This table lists the minimum direct gap, electron affinity and ionisation energy of 12 films that contain gallium. The values were calculated with MS2 in GPAW. The structures used here come from an earlier relaxation with PBE.

```
crystal         crystal structure    film  minimum direct gap (eV)  electron affinity (eV)  ionisation energy (eV)
GaAs(110)             zinc blende  16.3 Å                    1.018                   4.093                     5.1
GaAuTeS(11-20)                R3m   8.5 Å                    1.255                   4.156                     5.4
GaAlAs2(11-20)                R3m   8.1 Å                    1.734                   4.087                     5.4
Al2GaAs2P(010)                 Cm  10.0 Å                    1.426                   4.440                     5.6
GaP(110)              zinc blende   9.7 Å                    1.838                   4.344                     5.6
NaGaSe2(101)               I4/mcm   9.9 Å                    2.439                   3.259                     5.6
AlGaInP3(010)                  Cm   6.0 Å                    1.026                   4.842                     5.7
GaN(10-10)               wurtzite  11.2 Å                    1.615                   4.194                     5.8
GaAlP2(11-20)                P3m1   9.7 Å                    2.141                   3.870                     5.9
LiGaSe2(11-20)                R3m   8.1 Å                    1.745                   4.270                     6.0
Al2GaP3(11-20)               P3m1   3.9 Å                    2.612                   3.683                     6.2
LiGaS2(110)                 I-42d  10.0 Å                    3.168                   3.389                     6.6
```

The largest electron affinity in the table belongs to AlGaInP3(010) (4.842 eV). The smallest electron affinity belongs to NaGaSe2(101) (3.259 eV). The columns for minimum direct gap and electron affinity show a trend. The electron affinity mostly decreases as the minimum direct gap increases. One exception can be seen when GaP(110) is compared with GaAs(110). GaP(110) has the larger minimum direct gap, 1.838 eV against 1.018 eV. But its electron affinity is larger, 4.344 eV against 4.093 eV.